Minimum direct gaps in a set of crystals of space group C2/m

I calculated the minimum direct gaps of 18 crystals of space group C2/m with HSE06@PBE in GPAW 26.7.0 and list the results in the table below. The geometries come from an earlier relaxation with PBE+D3(BJ), not from the method used for the properties. Note on the mass column: these values follow from the formulas and were not computed.

```
crystal      mean atomic mass (u)  minimum direct gap (eV)
ZnCdCl4                        53                     5.17
CaCdCl4                        49                     5.14
AlBr3                          67                     4.86
AgPH2O2                        29                     4.37
LiBiCl4                        60                     4.03
ZnPS3                          39                     3.52
AlAuCl4                        61                     3.14
LiAsBr4                        67                     3.02
LiBiI4                        121                     2.84
Ga2SeS                         63                     1.96
NbCl4                          47                     1.95
Zr2HfS6                        61                     1.86
BiS2                           91                     1.83
ZrHf3S8                        74                     1.78
Zr2Cd2P3Cl3                    61                     1.63
BiSeS                         107                     1.52
WTeSe                         130                     1.45
Bi4Sb2Te9                     149                     0.38
```

Across the table, the minimum direct gap and the mean atomic mass broadly move in opposite directions. An exception is found for AlBr3 and NbCl4: the minimum direct gap of AlBr3 is larger (4.86 eV against 1.95 eV), yet its mean atomic mass is higher (67 u against 47 u). LiBiI4 is a further exception: its minimum direct gap is larger than that of Zr2Cd2P3Cl3 (2.84 eV against 1.63 eV), yet its mean atomic mass is higher than that of Zr2Cd2P3Cl3 (121 u against 61 u).